### Crystals of three elements, calculated maximum zone-centre phonon frequency without LO shift, longitudinal speed of sound and bulk modulus

Below are maximum zone-centre phonon frequency without LO shift, longitudinal speed of sound and bulk modulus of 20 crystals of three elements. All values were calculated with PET-OMat-S in UPET.

| crystal | max. phonon at Γ, no LO shift (cm⁻¹) | longitudinal speed of sound (km/s) | bulk modulus (GPa) |
|---|---|---|---|
| PdPtSi2 (P4/mmm) | 301.89 | 4.2 | 172.0 |
| Ti3Al3Ru2 (Pmm2) | 363.42 | 6.0 | 143.4 |
| Na3BiO4 (I-42m) | 593.06 | 3.9 | 40.5 |
| TaNbC2 (Pmm2) | 546.63 | 6.2 | 269.8 |
| Co5Ni4Pt (P3m1) | 289.09 | 5.5 | 194.3 |
| TaFeSb (half-Heusler) | 260.82 | 5.0 | 174.6 |
| Ru2MoSi6 (Immm) | 421.46 | 6.4 | 176.4 |
| Mn2TeSe (P3m1) | 203.90 | 3.3 | 35.4 |
| NaLiGa8 (C2/m) | 237.00 | 3.4 | 39.3 |
| TaAl2C2 (P6_3/mmc) | 624.31 | 6.2 | 158.6 |
| Co5Ag6Au (P3m1) | 257.21 | 3.9 | 117.9 |
| NiCu3Ag2 (C2/m) | 230.25 | 4.4 | 127.8 |
| Mo3Si4Ge2 (C2/m) | 396.43 | 7.3 | 183.7 |
| Hf3WO8 (P-4m2) | 656.66 | 5.4 | 187.1 |
| ScHf2V (Pmm2) | 202.10 | 3.4 | 78.0 |
| In2TeC (R3m) | 470.77 | 3.4 | 44.0 |
| Co3PdSi4 (R3) | 394.11 | 6.6 | 199.2 |
| HfTiN2 (R3m) | 522.35 | 6.1 | 189.3 |
| CoNiRu2 (R-3m) | 243.86 | 6.1 | 223.9 |
| Fe3Co4Pt (P4/mmm) | 292.44 | 5.2 | 190.2 |

A higher bulk modulus is mostly found in crystals whose longitudinal speed of sound is higher. An exception: TaAl2C2 has a higher longitudinal speed of sound than Fe3Co4Pt (6.2 km/s against 5.2 km/s), while its bulk modulus is lower (158.6 GPa against 190.2 GPa). Among the 4 crystals that contain silicon, the mean longitudinal speed of sound is 6.1 km/s. Among the others it is 4.8 km/s.